Table of Poisson's ratio, shear modulus and minimum direct gap, calculated with PBEsol in the unnamed code, covering 15 crystals of space group I-4 that contain oxygen.

| crystal | Poisson's ratio | shear modulus (GPa) | minimum direct gap (eV) |
|---|---|---|---|
| AlPO4 | 0.0993 | 21.5 | 5.76 |
| BeSO4 | 0.1142 | 33.2 | 7.17 |
| BeTeO4 | 0.1875 | 17.1 | 3.03 |
| ScBiO4 | 0.2653 | 4.8 | 2.24 |
| ZrHfSiGeO8 | 0.3177 | 98.2 | 4.46 |
| ZrHfGe2O8 | 0.3189 | 93.7 | 4.15 |
| BaCaW2O8 | 0.3307 | 26.5 | 4.28 |
| LaYV2O8 | 0.3341 | 53.6 | 2.91 |
| HfGe2SnO8 | 0.3399 | 75.3 | 2.39 |
| YScV2O8 | 0.3456 | 55.7 | 2.54 |
| Ga2CdO4 | 0.3505 | 26.5 | 1.77 |
| Zn4SiGeO8 | 0.3577 | 41.0 | 2.42 |
| YV2InO8 | 0.3585 | 49.0 | 2.08 |
| Zn4SiSnO8 | 0.3765 | 31.3 | 1.79 |
| NaInRe2O8 | 0.3871 | 5.5 | 2.00 |

There is a general tendency here for a larger minimum direct gap to go with a lower Poisson's ratio. The trend fails for LaYV2O8 and ScBiO4. Although the minimum direct gap of LaYV2O8 is larger (2.91 eV, against 2.24 eV), its Poisson's ratio is higher, at 0.3341 against 0.2653. BeSO4 has the largest minimum direct gap, at 7.17 eV. Ga2CdO4 has the smallest, at 1.77 eV.